## Density of states near the Fermi level, work function and surface energy: values for films that contain tin

Listed here are 10 films that contain tin with their density of states near the Fermi level, work function and surface energy. The values were calculated with PBE, using GPAW.

| crystal | crystal structure | film | DOS within 0.2 eV of the Fermi level (states/eV per atom) | work function (eV) | surface energy (J/m²) |
|---|---|---|---|---|---|
| AuPdSn8(100) | C222 | 9.9 Å | 0.47 | 4.176 | 0.625 |
| InAgSn(11-20) | P3m1 | 6.8 Å | 0.45 | 4.140 | 0.314 |
| LuAuSn(110) | half-Heusler | 9.4 Å | 0.46 | 3.946 | 1.183 |
| Li2AgSn(110) | F-43m | 9.3 Å | 0.40 | 4.130 | 0.682 |
| SiSn(100) | I-4m2 | 10.7 Å | 0.45 | 4.292 | 0.552 |
| Na2AgSn(10-10) | P6_3/mmc | 12.6 Å | 0.52 | 3.048 | 0.509 |
| Cu2AgSn(100) | Ama2 | 8.9 Å | 0.28 | 4.522 | 0.701 |
| NiSnAs2(11-20) | R3m | 8.0 Å | 0.56 | 4.324 | 0.271 |
| InNiAuSn(11-20) | P3m1 | 6.3 Å | 0.56 | 4.403 | 0.818 |
| InAuSn(11-20) | P3m1 | 9.4 Å | 0.42 | 4.234 | 0.462 |

Within this set, knowing the surface energy of a crystal says little about its density of states near the Fermi level. Of the crystals listed, LuAuSn(110) has the highest surface energy, at 1.183 J/m², and NiSnAs2(11-20) the lowest, at 0.271 J/m².